Values of mean nearest-neighbour distance and band gap were computed with r2SCAN in the unnamed plane-wave code for 13 crystals that contain gallium. They are listed below.

| crystal | structure | mean nearest-neighbour distance (Å) | band gap (eV) |
|---|---|---|---|
| GaIn3As2P2 | P-4m2 | 2.5328 | 0.6 |
| Ga2CuO4 | spinel | 1.9749 | 0.0 |
| TaNbGa2O8 | Cm | 1.8854 | 4.2 |
| GaCuTeSe | I2_12_12_1 | 2.4754 | 0.5 |
| LaScGa2O6 | I-42m | 2.0246 | 3.6 |
| Y5GaN6 | P-6m2 | 2.2534 | 1.4 |
| Al3Ga2Sb2As3 | R3m | 2.4981 | 0.3 |
| La2GaInNi8 | P-6m2 | 2.5120 | 0.0 |
| SrAl2GaSi | P-3m1 | 2.6884 | 0.0 |
| Y2GaN3 | P3m1 | 2.1023 | 0.9 |
| ScGaO3 | P6_3/mmc | 1.9668 | 3.5 |
| Al3GaO6 | Cm | 1.7939 | 4.8 |
| Y2Sc2Ga3N7 | Imm2 | 2.1715 | 1.4 |

There is a tendency for the band gap to be smaller in crystals whose mean nearest-neighbour distance is larger. The trend is broken by GaIn3As2P2 and Ga2CuO4. With 2.5328 Å, GaIn3As2P2 has a larger mean nearest-neighbour distance than Ga2CuO4 with 1.9749 Å, but the band gap of GaIn3As2P2 (0.6 eV) is larger than that of Ga2CuO4 (0.0 eV).